### Calculation of distance to the site's neighbours and change in volume per atom for point defects in crystals that contain antimony

Listed below are the distance to the site's neighbours and change in volume per atom of 13 point defects in crystals that contain antimony. All values were calculated at the PBE level, with SIESTA 5.4.2 used throughout.

| crystal | crystal structure | defect | mean distance to neighbours (Å) | change in volume (%) |
|---|---|---|---|---|
| Rb2Ca2SbAs | P4mm | 12.5% Ba, +1.5% biaxial strain in the (001) plane | 4.08 | 0.1 |
| Cd6SnSb | P4/mmm | 16.7% Pb | 3.32 | 4.4 |
| InSb | I-4m2 | 25% Sn, +1% biaxial strain in the (001) plane | 2.94 | 2.9 |
| SrCu2Sb2 | P4/nmm | 25% Au | 2.89 | 4.0 |
| GaSb | zinc blende | 6.25% Cd | 2.81 | 1.2 |
| In2SbP | P-4m2 | 25% Sn | 2.79 | 2.2 |
| GaAlSb2 | P-4m2 | 25% Cd | 2.78 | 1.7 |
| In3SbAs2 | P3m1 | S-doped, cell of 24 atoms | 2.74 | -1.2 |
| GaIn2SbAs2 | P3m1 | 12.5% Sn | 2.73 | 1.2 |
| In6SbAs5 | P3m1 | 5.56% Cd | 2.70 | -0.2 |
| GaIn2Sb3 | P3m1 | 8.33% Si | 2.67 | -0.8 |
| KAg2SbS4 | I-42m | Cd-doped, cell of 32 atoms | 2.62 | 1.2 |
| AlIn2SbP2 | P3m1 | Ru-doped, cell of 36 atoms | 2.30 | -1.9 |

A tendency is observed for the change in volume per atom to be larger where the distance to the site's neighbours is larger. Not every pair fits. For Rb2Ca2SbAs with 12.5% Ba the distance to the site's neighbours is 4.08 Å and the change in volume per atom is 0.1 %. For In2SbP with 25% Sn they are 2.79 Å and 2.2 %. The change in volume per atom of Rb2Ca2SbAs with 12.5% Ba is smaller, although its distance to the site's neighbours is larger. Although In2SbP with 25% Sn and S-doped In3SbAs2 have almost equal distances to the site's neighbours (2.79 Å and 2.74 Å), a clear difference in the change in volume per atom is found, with 2.2 % against -1.2 %. A mean distance to the site's neighbours of 2.70 Å is obtained for the 7 crystals that contain indium, compared with 3.08 Å for the rest. The distance to the site's neighbours ranges from 2.30 Å for Ru-doped AlIn2SbP2 to 4.08 Å for Rb2Ca2SbAs with 12.5% Ba.